## Calculated change in volume per atom and substitution energy of phosphorus-doped crystals

Below are change in volume per atom and substitution energy of 16 phosphorus-doped crystals, all computed with PBEsol in the unnamed code.

| crystal | crystal structure | defect | change in volume (%) | substitution energy (eV) |
|---|---|---|---|---|
| PbO2 | Pa-3 | P-doped, cell of 24 atoms | 7.790 | 1.594 |
| La5YO9 | Cm | P-doped, cell of 30 atoms | 7.185 | 6.095 |
| SiGeO4 | P2_1 | P-doped, cell of 24 atoms | 6.367 | 5.246 |
| SrCa4O5 | C2/m | P-doped, cell of 30 atoms | 4.970 | 7.140 |
| LiTaO3 | R3c | P-doped, cell of 40 atoms | 3.842 | 7.564 |
| Ti4C3N | R-3m | P-doped, cell of 32 atoms | 3.570 | 3.365 |
| VMoN2 | P-3m1 | P-doped, cell of 36 atoms | 2.871 | 2.877 |
| NbB | Cmcm | P-doped, cell of 28 atoms | 1.847 | 0.543 |
| SrRu2O6 | P-31m | P-doped, cell of 27 atoms | 0.536 | 2.168 |
| Ni2SeS | P-6m2 | P-doped, cell of 36 atoms | -0.123 | -0.114 |
| Pb3SeS2 | I4/mmm | P-doped, cell of 30 atoms | -0.791 | 1.781 |
| CdCu2GeSe4 | I-42m | P-doped, cell of 32 atoms | -1.008 | 0.776 |
| MnCdSe2 | Cm | P-doped, cell of 32 atoms | -1.268 | 1.556 |
| Ge7Sn | P3m1 | P-doped, cell of 32 atoms | -1.650 | 0.141 |
| AlSb | zinc blende | P-doped, cell of 32 atoms | -2.198 | -0.602 |
| Ag3SeNO3 | R3c | P-doped, cell of 32 atoms | -2.468 | -5.034 |

A larger change in volume per atom tends to go with a higher substitution energy. Against this tendency, the change in volume per atom of P-doped PbO2 exceeds that of P-doped LiTaO3 (7.790 % against 3.842 %), while its substitution energy is lower: 1.594 eV against 7.564 eV. The tendency also fails for P-doped NbB and P-doped Pb3SeS2. Although the change in volume per atom of P-doped NbB is larger (1.847 % against -0.791 %), its substitution energy is lower (0.543 eV against 1.781 eV). The 5 entries that contain selenium average -1.132 % in change in volume per atom, against 3.194 % for all other entries. The change in volume per atom is largest for P-doped PbO2, at 7.790 %, and smallest for P-doped Ag3SeNO3, at -2.468 %. Each defect is neutral, and its energy refers to exchange of atoms with the pure elements.